# Worked example: lattice parameter b and volume per atom of crystals of space group Fmm2 that contain sulfur

The lattice parameter b and volume per atom of 11 crystals of space group Fmm2 that contain sulfur appear in the table that follows. They come from calculations with PBEsol, carried out in the unnamed plane-wave code.

```
crystal        b (Å)  volume per atom (Å³)
Zr2HfSnS2O6    7.524                 14.45
Zn2AlAgS2O2    7.505                 15.63
Si2Se3S        8.288                 19.59
CdCu2SiSe2S2   7.854                 20.21
Ge2Se3S        8.544                 20.98
Zn2AlAgSe2S2   7.961                 21.51
ZnCu2PbSe2S2   7.918                 21.73
Pb2SeS3        8.712                 23.75
Sn2Se3S        8.842                 23.99
Pb2Se3S        8.906                 25.38
Tl4SeS3       11.055                 25.93
```

As a general tendency, where the lattice parameter b is larger, the volume per atom is larger too. Compare Si2Se3S with ZnCu2PbSe2S2: Si2Se3S has the larger lattice parameter b, 8.288 Å as against 7.918 Å, and yet its volume per atom (19.59 Å³) is smaller than that of ZnCu2PbSe2S2 (21.73 Å³).

If we group together the 3 crystals that contain lead, their volumes per atom average 23.62 Å³. The other crystals average 20.29 Å³. The volume per atom is largest for Tl4SeS3 (25.93 Å³) and smallest for Zr2HfSnS2O6 (14.45 Å³).